## Mean nearest-neighbour distance, energy above the bulk and layer spacing across sheets that contain arsenic

The table below lists the mean nearest-neighbour distance, energy above the bulk and layer spacing of 7 sheets that contain arsenic, calculated with PET-MAD-S 1.6+D3(BJ) in UPET.

```
crystal         form  mean nearest-neighbour distance (Å)  energy above the bulk (J/m²)  layer spacing (Å)
AgBiAsCl    2 layers                                2.688                         0.783             7.3086
MoAsF       2 layers                                2.292                         0.569             6.0967
MoAsBr      2 layers                                2.557                         0.569             6.6012
WAsBr       3 layers                                2.560                         0.465             6.6692
NbAlAs2Br2  2 layers                                2.497                         0.391             6.1247
As2S3       2 layers                                2.263                         0.303             4.9590
As4P3Br3    2 layers                                2.480                         0.268             5.9936
```

Of the crystals in the table, AgBiAsCl has the highest energy above the bulk, at 0.783 J/m², and As4P3Br3 has the lowest, at 0.268 J/m². On the whole, the layer spacing follows the energy above the bulk. Where the energy above the bulk is higher, the layer spacing is usually larger too. Among the crystals that break the pattern are MoAsF and WAsBr, where a higher energy above the bulk for MoAsF (0.569 J/m² against 0.465 J/m²) goes with a smaller layer spacing (6.0967 Å against 6.6692 Å).